### Maximum instantaneous d-shell moment, Sommerfeld coefficient and quasiparticle mass enhancement of crystals that contain nickel

The table lists the maximum instantaneous d-shell moment, Sommerfeld coefficient and quasiparticle mass enhancement of 13 crystals that contain nickel. The values were calculated with PBEsol+DMFT in w2dynamics. The calculations used structures relaxed beforehand with r2SCAN. The calculations assume a paramagnet at 600 K. The mean atomic mass was not computed in the calculations. It is derived from the formula.

```json
[
  {"crystal": "TiAl2Ni", "structure": "P4/mmm", "max. instantaneous moment of a d shell (μB)": 1.66, "Sommerfeld coefficient γ (mJ/(K²·mol of atoms))": 1.45, "mean atomic mass (u)": 40.1, "mass enhancement": 1.250},
  {"crystal": "NbVNi4", "structure": "Pmmn", "max. instantaneous moment of a d shell (μB)": 1.92, "Sommerfeld coefficient γ (mJ/(K²·mol of atoms))": 2.66, "mean atomic mass (u)": 63.1, "mass enhancement": 1.382},
  {"crystal": "InNi2Au", "structure": "P4/mmm", "max. instantaneous moment of a d shell (μB)": 0.98, "Sommerfeld coefficient γ (mJ/(K²·mol of atoms))": 0.86, "mean atomic mass (u)": 107.3, "mass enhancement": 1.474},
  {"crystal": "Fe7Ni", "structure": "Fm-3m", "max. instantaneous moment of a d shell (μB)": 2.39, "Sommerfeld coefficient γ (mJ/(K²·mol of atoms))": 18.74, "mean atomic mass (u)": 56.2, "mass enhancement": 4.202},
  {"crystal": "InNiSb", "structure": "half-Heusler", "max. instantaneous moment of a d shell (μB)": 0.95, "Sommerfeld coefficient γ (mJ/(K²·mol of atoms))": 1.00, "mean atomic mass (u)": 98.4, "mass enhancement": 1.165},
  {"crystal": "AlNi2AgTe4", "structure": "I-42m", "max. instantaneous moment of a d shell (μB)": 1.03, "Sommerfeld coefficient γ (mJ/(K²·mol of atoms))": 2.75, "mean atomic mass (u)": 95.3, "mass enhancement": 1.551},
  {"crystal": "NiSi", "structure": "Pnma", "max. instantaneous moment of a d shell (μB)": 0.97, "Sommerfeld coefficient γ (mJ/(K²·mol of atoms))": 0.59, "mean atomic mass (u)": 43.4, "mass enhancement": 1.105},
  {"crystal": "In2Ni3Sb", "structure": "P6/mmm", "max. instantaneous moment of a d shell (μB)": 0.97, "Sommerfeld coefficient γ (mJ/(K²·mol of atoms))": 1.68, "mean atomic mass (u)": 87.9, "mass enhancement": 1.264},
  {"crystal": "Ni2B", "structure": "I4/mcm", "max. instantaneous moment of a d shell (μB)": 1.04, "Sommerfeld coefficient γ (mJ/(K²·mol of atoms))": 1.84, "mean atomic mass (u)": 42.7, "mass enhancement": 1.360},
  {"crystal": "NiIrSi2", "structure": "Pmc2_1", "max. instantaneous moment of a d shell (μB)": 0.98, "Sommerfeld coefficient γ (mJ/(K²·mol of atoms))": 0.79, "mean atomic mass (u)": 76.8, "mass enhancement": 1.060},
  {"crystal": "NiCu3Se2S2", "structure": "Cmm2", "max. instantaneous moment of a d shell (μB)": 1.12, "Sommerfeld coefficient γ (mJ/(K²·mol of atoms))": 1.92, "mean atomic mass (u)": 58.9, "mass enhancement": 1.159},
  {"crystal": "Al4Ni3Pt", "structure": "Cmmm", "max. instantaneous moment of a d shell (μB)": 0.93, "Sommerfeld coefficient γ (mJ/(K²·mol of atoms))": 1.01, "mean atomic mass (u)": 59.9, "mass enhancement": 1.125},
  {"crystal": "InNi", "structure": "CsCl type", "max. instantaneous moment of a d shell (μB)": 0.93, "Sommerfeld coefficient γ (mJ/(K²·mol of atoms))": 1.21, "mean atomic mass (u)": 86.8, "mass enhancement": 1.252}
]
```

Most crystals with a larger Sommerfeld coefficient also show a larger quasiparticle mass enhancement. NiCu3Se2S2 goes against this tendency when set beside InNi2Au. Its Sommerfeld coefficient is larger (1.92 mJ/(K²·mol of atoms) against 0.86 mJ/(K²·mol of atoms)). Its quasiparticle mass enhancement is smaller (1.159 against 1.474). The smallest quasiparticle mass enhancement is found for NiIrSi2, with 1.060. The largest is found for Fe7Ni, with 4.202.